We run MACE with MACE-MPA-0 on 13 point defects in crystals that contain niobium and report their calculated substitution energy and distance to the site's neighbours in the table.

```
crystal     crystal structure                                                             defect  substitution energy (eV)  mean distance to neighbours (Å)
Nb3Al                   Pm-3n                                         Hf-doped, cell of 32 atoms                     0.029                           3.0638
NbAlWC                 P6_3mc                                         Pb-doped, cell of 32 atoms                     1.530                           2.9917
Zr3Nb2Ga3            P6_3/mcm                                         Sn-doped, cell of 32 atoms                     0.247                           2.9763
Nb2W2MoS10                  –                                  Sb-doped, sheet, cell of 30 atoms                     2.011                           2.8768
NbWSiC                   Pmm2                                         Ga-doped, cell of 32 atoms                     0.415                           2.7658
NbCu3Se4                P-42m  Ta-doped, −3% biaxial strain in the (001) plane, cell of 32 atoms                     0.016                           2.6633
NbAlFe2               Heusler                                         Ta-doped, cell of 32 atoms                    -0.189                           2.5657
TiNbB2                   Amm2                                         Mg-doped, cell of 28 atoms                     2.531                           2.4464
ZrNbN2                  P-6m2                                          S-doped, cell of 36 atoms                     2.241                           2.4180
Nb2SnC               P6_3/mmc                                          O-doped, cell of 32 atoms                    -0.845                           2.2654
HfTaNbC3                 I4mm                                         Mo-doped, cell of 30 atoms                     1.150                           2.2558
KSrNbPO6                F-43m                                         Sc-doped, cell of 40 atoms                    -4.940                           2.1450
YNbO4                    P2/c                                          H-doped, cell of 24 atoms                     4.346                           1.9640
```

The table places H-doped YNbO4 at the top in substitution energy, with 4.346 eV, and Sc-doped KSrNbPO6 at the bottom, with -4.940 eV. In this table, the substitution energy and the distance to the site's neighbours show no clear relation. The energies given are for neutral defects and for exchange of atoms with the pure elements.